Listed below are 6 crystals that contain potassium with their band gap, density and volume per atom, as obtained from PBEsol calculations in VASP.

```
crystal   structure  band gap (eV)  density (g/cm³)  volume per atom (Å³)
KH2ClO         Cmcm            5.2            1.715                 17.93
KLi4TaO5        P-1            4.6            4.579                 10.81
KZr2BiO6     P4/mmm            2.0            6.279                 13.92
KLaCo2O6     P4/mmm            0.0            6.036                 10.78
KCoF3        P4/mmm            0.0            3.956                 13.02
CsKSnN2       P-4m2            0.0            4.157                 25.47
```

The data give no consistent trend of band gap with density.